We calculate the minimum direct gaps of 7 crystals with the zinc-blende structure with PBEsol0, using PySCF 2.15.1, and collect the results in the table below. The crystal structures stem from an earlier relaxation with r2SCAN. We compute the mean atomic mass from the formula rather than from the simulations.

```
crystal	minimum direct gap (eV)	mean atomic mass (u)
SnC	3.177	65.4
CuI	2.748	95.2
CuCl	2.355	49.5
SiSn	2.249	73.4
CuBr	2.208	71.7
HfC	1.631	95.3
HgTe	0.505	164.1
```

The table shows a tendency for the mean atomic mass to decrease as the minimum direct gap increases. A case that does not fit is the comparison of CuI (minimum direct gap 2.748 eV, mean atomic mass 95.2 u) with CuBr (minimum direct gap 2.208 eV, mean atomic mass 71.7 u), where the larger minimum direct gap is accompanied by a higher mean atomic mass.